This table holds density of states near the Fermi level, mean nearest-neighbour distance and layer spacing for 9 sheets that contain sulfur, each obtained from rev-vdW-DF2 calculations run in Quantum ESPRESSO.

| crystal | form | DOS within 0.2 eV of the Fermi level (states/eV per atom) | mean nearest-neighbour distance (Å) | layer spacing (Å) |
|---|---|---|---|---|
| VS2 | 4 layers | 0.722 | 2.34 | 5.765 |
| TaS2 | 3 layers | 0.517 | 2.47 | 5.911 |
| NbMoS4 | 2 layers | 0.560 | 2.43 | 6.016 |
| NiPtS2 | 2 layers | 0.586 | 2.25 | 6.138 |
| ReMoS4 | 2 layers | 0.480 | 2.39 | 6.167 |
| ReWS4 | 2 layers | 0.456 | 2.40 | 6.182 |
| PdPtTeS | 3 layers | 0.575 | 2.49 | 6.336 |
| SnTeS | parallel, Te over S | 0.451 | 2.75 | 7.079 |
| YVS6 | 2 layers | 0.306 | 2.29 | 9.211 |

Crystals with a higher density of states near the Fermi level mostly have a smaller layer spacing. Counterexample: NiPtS2, density of states near the Fermi level 0.586 states/eV per atom, layer spacing 6.138 Å, against TaS2, density of states near the Fermi level 0.517 states/eV per atom, layer spacing 5.911 Å. The density of states near the Fermi level is higher for NiPtS2, the layer spacing larger. VS2 has the highest density of states near the Fermi level in the table, 0.722 states/eV per atom, and YVS6 the lowest, 0.306 states/eV per atom.